In the following table, 8 crystals of space group C2 that contain oxygen are compared by their formation energy, maximum atomic spin moment and band gap on the k-point mesh. These values come from calculations with PBE+U in VASP. A gap below 0.1 eV counts as zero.

```
crystal       formation energy (eV/atom)  max. spin moment of an atom (μB)  gap on the k-point mesh (eV)
CaFe2Si4O12                       −2.885                               4.3                          2.89
SrAlFeO4                          −2.792                               4.2                          3.39
SrLaFe4O7                         −2.189                               4.0                          0.49
SrYCo4O7                          −2.095                               2.8                          0.20
Li4FeOsO6                         −1.976                               4.2                          0.65
V2CoCuO7                          −1.910                               2.7                          0.68
Li5Cr2Ni5O12                      −1.767                               2.2                          0.00
ZnNiTe3O8                         −1.534                               1.8                          3.31
```

The formation energy and the maximum atomic spin moment tend to move in opposite directions, so a higher formation energy usually comes with a smaller maximum atomic spin moment. Li4FeOsO6 departs from this tendency: its formation energy is higher than that of SrLaFe4O7 (−1.976 eV/atom against −2.189 eV/atom), yet its maximum atomic spin moment is larger (4.2 μB against 4.0 μB). The mean formation energy is −2.460 eV/atom for the 4 crystals that contain iron and −1.827 eV/atom for the others.